## Calculated effective electron mass, effective hole mass and volume per atom for crystals of space group C2/m

The table lists effective electron mass, effective hole mass and volume per atom for 6 crystals of space group C2/m, calculated with PBE in VASP 6.6.1. Unlike the other quantities, the mean atomic mass requires no calculation of the crystal. It is fixed by the formula.

| crystal | electron mass (mₑ) | hole mass (mₑ) | mean atomic mass (u) | volume per atom (Å³) |
|---|---|---|---|---|
| Ca4SeCI2 | 0.5 | 2.0 | 63 | 28.059 |
| TiPt2SnS8 | 0.4 | 0.9 | 68 | 21.598 |
| ZrHfSn2O8 | 0.3 | 1.8 | 53 | 12.789 |
| Sc10GaInN12 | 0.3 | 0.4 | 33 | 11.540 |
| Lu2AlGaO6 | 0.4 | 2.6 | 54 | 11.187 |
| Sc2GaN3 | 0.4 | 0.5 | 34 | 11.004 |

The data show a tendency for a larger volume per atom to go with a higher mean atomic mass. The tendency does not hold for Ca4SeCI2 compared with TiPt2SnS8. Although the volume per atom of Ca4SeCI2 is larger (28.059 Å³ against 21.598 Å³), its mean atomic mass, 63 u, is lower than the 68 u of TiPt2SnS8. Of the crystals in the table, 3 contain gallium. Their mean volume per atom is 11.244 Å³, compared with 20.815 Å³ for the others.